Listed below are the mean nearest-neighbour distance, density and basal-plane Drude plasma energy of 10 crystals that contain carbon. All values were obtained from calculations with PBEsol in VASP. Some of the crystals considered here exist only on paper, and calculations of this kind give no indication of whether all of them can be made.

| crystal | structure | mean nearest-neighbour distance (Å) | density (g/cm³) | basal-plane Drude plasma energy (eV) |
|---|---|---|---|---|
| AlWCO | P3m1 | 1.913 | 8.582 | 3.8 |
| TiVMoC2 | R3m | 2.074 | 6.662 | 4.2 |
| NbSnC2 | R3m | 2.099 | 6.511 | 3.4 |
| VMoC2 | P-3m1 | 2.125 | 7.308 | 5.0 |
| TiWCN | P4/mmm | 2.131 | 10.882 | 8.2 |
| TaNbMoC2 | R3m | 2.146 | 10.753 | 5.3 |
| TiNb2CN2 | P-3m1 | 2.154 | 7.356 | 7.6 |
| TiTa2CN2 | P-3m1 | 2.160 | 12.080 | 8.3 |
| ScNbC2 | R-3m | 2.236 | 5.852 | 3.4 |
| NbC | WC type | 2.257 | 7.685 | 5.6 |

VMoC2 and TiNb2CN2 have nearly the same density (7.308 g/cm³ and 7.356 g/cm³), but clearly different values of the basal-plane Drude plasma energy (5.0 eV and 7.6 eV). A higher density tends to go with a higher basal-plane Drude plasma energy in this table.

This does not hold for AlWCO and VMoC2. The density of AlWCO is higher (8.582 g/cm³ against 7.308 g/cm³), but its basal-plane Drude plasma energy is lower (3.8 eV against 5.0 eV). TaNbMoC2 and TiNb2CN2 constitute a further counterexample. The higher density is obtained for TaNbMoC2, at 10.753 g/cm³ compared with 7.356 g/cm³ for TiNb2CN2. Nevertheless, the basal-plane Drude plasma energy of TaNbMoC2 (5.3 eV) is lower than the 7.6 eV calculated for TiNb2CN2.